### Computed Fermi velocity, volume per atom and density for a set of crystals of the Cu3Au type

For 9 crystals of the Cu3Au type, the table gives the Fermi velocity, volume per atom and density as calculated with revPBE. The calculations were run in GPAW 26.7.0. No calculation is involved in the mean atomic mass, which is obtained from the formula.

```
crystal  mean atomic mass (u)  mean Fermi velocity (×10⁵ m/s)  volume per atom (Å³)  density (g/cm³)
InPt3                   175.0                            3.81                16.806            17.29
VPt3                    159.0                            2.49                15.242            17.33
LuPd3                   123.6                            4.16                17.501            11.72
LaPd3                   114.5                            7.13                19.434             9.79
Zr3Ag                    95.4                            2.61                21.718             7.29
TiPd3                    91.8                            2.33                15.372             9.91
ScPd3                    91.1                            3.70                16.395             9.22
GaFe3                    59.3                            2.79                12.598             7.82
Mg3In                    46.9                           10.41                23.351             3.34
```

As a general tendency, the Fermi velocity and the volume per atom rise together: crystals whose Fermi velocity is higher usually have a larger volume per atom. One exception is InPt3 compared with Zr3Ag: its Fermi velocity is higher, 3.81 ×10⁵ m/s against 2.61 ×10⁵ m/s, but its volume per atom of 16.806 Å³ is smaller than the 21.718 Å³ of Zr3Ag. The two ends of the volume per atom column are Mg3In, whose value of 23.351 Å³ is the largest, and GaFe3, whose value of 12.598 Å³ is the smallest.